Calculation setup: PET-MAD-S 1.6, code UPET 0.3.1. The table gives Poisson's ratio and isotopically pure lattice thermal conductivity at 300 K for 7 crystals of two elements.

```
crystal     structure  Poisson's ratio  lattice thermal conductivity at 300 K, single isotopes (W/(m K))
Mg2Si    antifluorite            0.182                                                              12.2
MgSe        rock salt            0.213                                                              11.0
GeO2           P3_121            0.225                                                               6.7
Si5Sn            P3m1            0.255                                                              48.2
RuSi            P2_13            0.312                                                               8.9
ZrO2         P4_2/nmc            0.331                                                               4.9
MgSe      zinc blende            0.336                                                              29.7
```

I see no consistent connection between Poisson's ratio and isotopically pure lattice thermal conductivity at 300 K in these data. The Poisson's ratio of ZrO2 (0.331) is close to that of MgSe (zinc blende) (0.336). Their isotopically pure lattice thermal conductivity at 300 K values, 4.9 W/(m K) and 29.7 W/(m K), are not. Of all entries, MgSe (zinc blende) has the highest Poisson's ratio, at 0.336. Mg2Si has the lowest, at 0.182.